# The mean nearest-neighbour distance and surface energy of films that contain aluminium as calculated

Here we gather the calculated mean nearest-neighbour distance and surface energy of 12 films that contain aluminium. Every value was obtained with PET-MAD-S 1.6+D3(BJ) using UPET.

| crystal | crystal structure | film | mean nearest-neighbour distance (Å) | surface energy (J/m²) |
|---|---|---|---|---|
| Al4N3F3(100) | C2 | 12.2 Å | 1.836 | 2.2 |
| Al2InBP4(11-20) | P3m1 | 9.4 Å | 2.210 | 0.6 |
| Al2InSb3(11-20) | P3m1 | 9.0 Å | 2.675 | 0.7 |
| AlGa5P6(010) | Cm | 5.8 Å | 2.323 | 1.1 |
| GaAl3N4(11-20) | P3m1 | 7.9 Å | 1.841 | 2.6 |
| Sc5AlN6(100) | C2/m | 13.4 Å | 2.150 | 1.7 |
| AlGa4P5(11-20) | R3m | 5.8 Å | 2.325 | 1.1 |
| AlCuS2(110) | I-42d | 3.8 Å | 2.206 | 0.7 |
| NbAlO4(100) | C2/m | 17.5 Å | 1.856 | 1.8 |
| LiAlO2(001) | P4_12_12 | 7.8 Å | 1.749 | 2.1 |
| Al2BAsP2(100) | I-4m2 | 3.6 Å | 2.096 | 0.8 |
| AlGaO3(0001) | R-3 | 13.3 Å | 1.854 | 1.5 |

Crystals with a larger mean nearest-neighbour distance tend to have a lower surface energy, although this is a tendency rather than a strict rule. Compare AlGa4P5(11-20) with AlCuS2(110): AlGa4P5(11-20) has the larger mean nearest-neighbour distance, 2.325 Å against 2.206 Å, while its surface energy of 1.1 J/m² is higher than the 0.7 J/m² of AlCuS2(110). Although GaAl3N4(11-20) and AlGaO3(0001) hardly differ in mean nearest-neighbour distance (1.841 Å and 1.854 Å), they are clearly apart in surface energy, the values being 2.6 J/m² for GaAl3N4(11-20) and 1.5 J/m² for AlGaO3(0001). The mean nearest-neighbour distance ranges from 1.749 Å for LiAlO2(001) up to 2.675 Å for Al2InSb3(11-20), so these two crystals mark the smallest and the largest mean nearest-neighbour distance in the table.